This table holds calculated values of the density and volume per atom for 11 crystals of space group R-3m, obtained with r2SCAN+rVV10 in VASP.

```
crystal  density (g/cm³)  volume per atom (Å³)
CaSiH6               1.8                   8.5
LiHF2                2.4                   8.0
B                    2.5                   7.2
SrSiH6               2.6                   9.6
Li2TlH3              3.2                  18.9
SrSiI6               4.2                  43.4
Be2As3P              4.3                  17.8
As                   5.7                  21.9
Sb                   6.6                  30.7
CaIrN2               9.4                  11.6
Bi                   9.7                  35.7
```

The density ranges from 1.8 g/cm³ for CaSiH6 to 9.7 g/cm³ for Bi. On the whole, the volume per atom rises with the density, with some exceptions. The tendency does not hold for CaIrN2 and SrSiI6. With 9.4 g/cm³ against 4.2 g/cm³, CaIrN2 has the higher density, yet its volume per atom is smaller: 11.6 Å³ against 43.4 Å³. The relation used here is simple: density is mean atomic mass over volume per atom, and the factor 1.6605 converts u per Å³ into g/cm³.